**Boron-doped crystals: distance to the site's neighbours and maximum gap near the Fermi level**

For 8 boron-doped crystals, the distance to the site's neighbours and maximum gap near the Fermi level were calculated with GFN1-xTB using tblite, and the results are collected below.

| crystal | crystal structure | defect | mean distance to neighbours (Å) | max. gap near the Fermi level (eV) |
|---|---|---|---|---|
| Si5SnC6 | R3 | B-doped, cell of 24 atoms | 2.029 | 2.449 |
| SiC | I-4m2 | B-doped, −1.2% biaxial strain in the (001) plane, cell of 32 atoms | 1.743 | 1.736 |
| SiGe | zinc blende | B-doped, cell of 32 atoms | 2.221 | 0.297 |
| Ge | P4_32_12 | B-doped, cell of 24 atoms | 2.222 | 0.565 |
| C | Ia-3 | B-doped, cell of 32 atoms | 1.628 | 2.481 |
| Si4SnC5 | R3m | B-doped, cell of 40 atoms | 1.973 | 1.889 |
| SiC7 | P-42m | B-doped, +0.8% biaxial strain in the (001) plane, cell of 32 atoms | 1.728 | 3.735 |
| Si3C5 | P-43m | B-doped, cell of 32 atoms | 1.751 | 1.906 |

Looking at the distance to the site's neighbours, B-doped C is at the low end of the table with 1.628 Å and B-doped Ge at the high end with 2.222 Å. Crystals with a larger maximum gap near the Fermi level mostly have a smaller distance to the site's neighbours. It does not hold for B-doped Si5SnC6 and B-doped SiC. Here the crystal with the larger maximum gap near the Fermi level, B-doped Si5SnC6 (2.449 eV against 1.736 eV), is also the one whose distance to the site's neighbours is larger (2.029 Å against 1.743 Å).